## Calculated minimum direct gaps of crystals that contain cadmium

Calculated values of minimum direct gaps follow for 11 crystals that contain cadmium. Method: PBE. Program: FLEUR. Relaxation of the structures was done first, with PBE+D3(BJ). The mean atomic mass comes from the formula, not from the calculations.

```
crystal            mean atomic mass (u)  minimum direct gap (eV)
CdHgI4 (C2/m)                    136.77                    1.222
CdI2 (P3m1)                      122.07                    2.438
CdI2 (P-3m1)                     122.07                    2.306
CdHgBr4 (P-4m2)                  105.44                    1.700
CdHgCl4 (C2/m)                    75.80                    2.548
CdCl2 (P-4m2)                     61.10                    2.938
CdCl2 (fluorite)                  61.10                    2.452
CdCl2 (R-3m)                      61.10                    3.627
CdCl2 (CdI2 type)                 61.10                    3.610
ZnCdCl4 (P2/m)                    53.27                    3.694
CaMgCd2Cl8 (P2/m)                 47.73                    3.817
```

CaMgCd2Cl8 has the largest minimum direct gap in the table, at 3.817 eV, and CdHgI4 the smallest, at 1.222 eV. Crystals with a higher mean atomic mass mostly have a smaller minimum direct gap.

Not every pair follows the tendency. CdI2 (P3m1) has a higher mean atomic mass than CdHgBr4 (122.07 u and 105.44 u), but its minimum direct gap is larger (2.438 eV and 1.700 eV). The 7 crystals that contain chlorine have a mean minimum direct gap of 3.241 eV. The others average 1.917 eV.